The table below lists orbital moment of the most magnetic element, mean nearest-neighbour distance and net spin moment per atom for 9 crystals that contain cobalt, all calculated with LDA in the unnamed plane-wave code.

| crystal | orbital moment of the most magnetic element (μB) | mean nearest-neighbour distance (Å) | net moment per atom (μB) |
|---|---|---|---|
| CaCoNiSn2 (I-4m2) | 0.061 | 2.6179 | 0.1 |
| CoPt2 (I4/mmm) | 0.036 | 2.5741 | 0.8 |
| CoNiPt4 (P4/nmm) | 0.039 | 2.5722 | 0.6 |
| CoNiPt4 (P4/mmm) | 0.044 | 2.5711 | 0.6 |
| ZnFeCo2 (Heusler) | 0.049 | 2.3990 | 1.1 |
| FeCo2Si (Heusler) | 0.066 | 2.3751 | 1.2 |
| ZnFe2Co4Si (P4/mmm) | 0.051 | 2.3748 | 1.2 |
| ZnFe2Co4Si (P4/nmm) | 0.053 | 2.3631 | 1.2 |
| MnCoGe (P6_3/mmc) | 0.017 | 2.3544 | 0.9 |

In most cases, a crystal whose net spin moment per atom is larger has a smaller mean nearest-neighbour distance. Against the trend, FeCo2Si combines a larger net spin moment per atom than MnCoGe (1.2 μB versus 0.9 μB) with a larger mean nearest-neighbour distance (2.3751 Å versus 2.3544 Å). Split by whether they contain nickel, the crystals give mean net spin moments per atom of 0.4 μB for the 3 that do and 1.1 μB for the others.